Table of crystals that contain europium: maximum zone-centre phonon frequency without LO shift, mean nearest-neighbour distance, bulk modulus and density

This table covers 15 crystals that contain europium. For each, the maximum zone-centre phonon frequency without LO shift, mean nearest-neighbour distance, bulk modulus and density were computed with MACE-MPA-0. MACE was used.

\begin{tabular}{lrrrrr}
\hline
crystal & structure & max. phonon at Γ, no LO shift (cm⁻¹) & mean nearest-neighbour distance (Å) & bulk modulus (GPa) & density (g/cm³) \\
\hline
KEuAl2Au2 & Cm & 240.9 & 2.82 & 36 & 7.20 \\
Eu2Al3In & R-3m & 262.3 & 3.08 & 46 & 5.91 \\
EuAl2GaAs & P3m1 & 269.8 & 2.67 & 48 & 5.09 \\
Eu2ZnAl3 & R-3m & 264.8 & 3.00 & 52 & 5.75 \\
BaEuAl8 & Cmmm & 345.6 & 2.80 & 56 & 3.76 \\
EuZn2AlPt & Imm2 & 248.3 & 2.69 & 65 & 8.50 \\
EuSnN2 & P3m1 & 521.0 & 2.16 & 67 & 6.91 \\
EuAlGa2Pt & Imm2 & 274.3 & 2.65 & 68 & 8.45 \\
EuAgPdAs2 & P4/nmm & 195.8 & 2.72 & 69 & 8.12 \\
EuAlPtGe2 & Imm2 & 300.1 & 2.62 & 84 & 8.49 \\
LaEuO3 & P3m1 & 418.2 & 2.40 & 102 & 7.07 \\
EuPdRuAs2 & P4/nmm & 223.4 & 2.67 & 106 & 8.75 \\
Eu2ZrTiO6 & P4/mmm & 710.2 & 2.15 & 166 & 6.60 \\
BaEuTi2O6 & P4/mmm & 639.1 & 2.14 & 175 & 6.30 \\
CaEuTi2O6 & P4/mmm & 701.8 & 2.12 & 180 & 5.30 \\
\hline
\end{tabular}

- Crystals with a larger mean nearest-neighbour distance mostly have a lower maximum zone-centre phonon frequency without LO shift. This is a tendency, not a strict rule.
- Against this tendency, the maximum zone-centre phonon frequency without LO shift of Eu2Al3In (262.3 cm⁻¹) is higher than that of EuAgPdAs2 (195.8 cm⁻¹), although Eu2Al3In has a larger mean nearest-neighbour distance (3.08 Å against 2.72 Å).
- The maximum zone-centre phonon frequency without LO shift ranges from 195.8 cm⁻¹ for EuAgPdAs2 to 710.2 cm⁻¹ for Eu2ZrTiO6.
- A mean maximum zone-centre phonon frequency without LO shift of 683.7 cm⁻¹ is obtained for the 3 crystals that contain titanium. The remaining crystals give 297.0 cm⁻¹.